The table lists volume per atom, Fermi velocity, density and maximum zone-centre phonon frequency without LO shift for 8 crystals of space group C2/m. We compute all values with PBEsol in VASP.

\begin{tabular}{lrrrr}
\hline
crystal & volume per atom (Å³) & mean Fermi velocity (×10⁵ m/s) & density (g/cm³) & max. phonon at Γ, no LO shift (cm⁻¹) \\
\hline
NiPd & 12.6 & 2.4 & 10.9 & 265 \\
CoRh & 12.0 & 2.7 & 11.2 & 261 \\
CoSi & 10.6 & 2.3 & 6.8 & 438 \\
Hg3Sn & 24.4 & 10.6 & 12.3 & 136 \\
InSb & 26.2 & 11.8 & 7.5 & 97 \\
CoIr & 12.2 & 3.6 & 17.1 & 253 \\
CoNi3 & 10.4 & 2.6 & 9.4 & 306 \\
CoPt & 12.9 & 3.3 & 16.3 & 240 \\
\hline
\end{tabular}

- We see a general tendency for a higher Fermi velocity to go with a lower maximum zone-centre phonon frequency without LO shift.
- Compare CoIr with CoPt: the Fermi velocity of CoIr is higher (3.6 ×10⁵ m/s against 3.3 ×10⁵ m/s), and still its maximum zone-centre phonon frequency without LO shift is higher, at 253 cm⁻¹ against 240 cm⁻¹.
- For the 5 entries that contain cobalt, the mean Fermi velocity comes to 2.9 ×10⁵ m/s. The other entries give 8.3 ×10⁵ m/s.